Listed below are the maximum atomic spin moment and maximum gap near the Fermi level of 8 point defects in crystals that contain oxygen, as obtained from calculations at the PBE+U level with SIESTA 5.4.2. Prior to these calculations, all structures were relaxed with PBE.

```json
[
  {"crystal": "NaLiNb2O6", "crystal structure": "R3", "defect": "25% Ti", "max. spin moment of an atom (μB)": 0.2, "max. gap near the Fermi level (eV)": 2.9},
  {"crystal": "V2Zn3O8", "crystal structure": "Cmce", "defect": "Al-doped, cell of 26 atoms", "max. spin moment of an atom (μB)": 0.3, "max. gap near the Fermi level (eV)": 2.6},
  {"crystal": "BiVO4", "crystal structure": "I4_1/amd", "defect": "Bi vacancy, cell of 35 atoms", "max. spin moment of an atom (μB)": 0.4, "max. gap near the Fermi level (eV)": 2.8},
  {"crystal": "NaTi2BiO6", "crystal structure": "C2/m", "defect": "F-doped, cell of 30 atoms", "max. spin moment of an atom (μB)": 0.6, "max. gap near the Fermi level (eV)": 2.5},
  {"crystal": "K3NaCr2O8", "crystal structure": "P-3m1", "defect": "Cr vacancy, cell of 27 atoms", "max. spin moment of an atom (μB)": 1.6, "max. gap near the Fermi level (eV)": 1.8},
  {"crystal": "SrMn2O4", "crystal structure": "I4_1/a", "defect": "Zn-doped, cell of 28 atoms", "max. spin moment of an atom (μB)": 3.8, "max. gap near the Fermi level (eV)": 2.2},
  {"crystal": "AlFeBi2O6", "crystal structure": "R3", "defect": "Pb-doped, cell of 30 atoms", "max. spin moment of an atom (μB)": 4.1, "max. gap near the Fermi level (eV)": 1.7},
  {"crystal": "LiNbMnO4", "crystal structure": "P4_322", "defect": "Li-on-Mn antisite, cell of 28 atoms", "max. spin moment of an atom (μB)": 4.6, "max. gap near the Fermi level (eV)": 1.9}
]
```

The data suggest an inverse tendency: where the maximum gap near the Fermi level is larger, the maximum atomic spin moment is usually smaller. One departure from the trend concerns the Bi vacancy in BiVO4 and Al-doped V2Zn3O8. With 2.8 eV against 2.6 eV, the Bi vacancy in BiVO4 has the larger maximum gap near the Fermi level, but its maximum atomic spin moment (0.4 μB) is larger than that of Al-doped V2Zn3O8 (0.3 μB). The maximum atomic spin moment ranges from 0.2 μB for NaLiNb2O6 with 25% Ti to 4.6 μB for the Li-on-Mn antisite in LiNbMnO4. Of the crystals in the table, 3 contain sodium. Their maximum atomic spin moment averages 0.8 μB, against 2.6 μB for the others.